Below we give the density and volume per atom for 9 crystals of space group I4/mcm, as calculated with PET-OMat-S in UPET. Unlike the other columns, the mean atomic mass is not a calculated result. It follows from the formula alone.

\begin{tabular}{lrrr}
\hline
crystal & density (g/cm³) & volume per atom (Å³) & mean atomic mass (u) \\
\hline
Ta2B & 14.964 & 13.8 & 124.2 \\
Ta5Ge3 & 13.865 & 16.8 & 140.3 \\
Mo2B & 9.176 & 12.2 & 67.6 \\
Nb5Ge3 & 8.326 & 17.0 & 85.3 \\
Mn2P & 7.072 & 11.0 & 46.9 \\
V5Ge3 & 7.037 & 13.9 & 59.1 \\
ZnIn2 & 7.031 & 23.2 & 98.3 \\
AgGaS2 & 4.867 & 20.6 & 60.4 \\
CsSn2Cl5 & 3.440 & 33.0 & 68.4 \\
\hline
\end{tabular}

Of all entries, CsSn2Cl5 shows the largest volume per atom, at 33.0 Å³, while Mn2P shows the smallest volume per atom, at 11.0 Å³. A higher density mostly goes with a smaller volume per atom in this set. The trend does not hold for Ta5Ge3 and Mn2P. Although the density of Ta5Ge3 is higher (13.865 g/cm³ against 7.072 g/cm³), its volume per atom is larger (16.8 Å³ against 11.0 Å³). Heavier atoms explain why Ta5Ge3 is denser than Mn2P even with more volume per atom. Its mean atomic mass of 140.3 u exceeds the 46.9 u of Mn2P, and density depends on mean atomic mass divided by volume per atom. In the series V5Ge3 13.9 Å³, Nb5Ge3 17.0 Å³, Ta5Ge3 16.8 Å³, one element moves down its group of the periodic table, and the volume per atom changes direction along the way.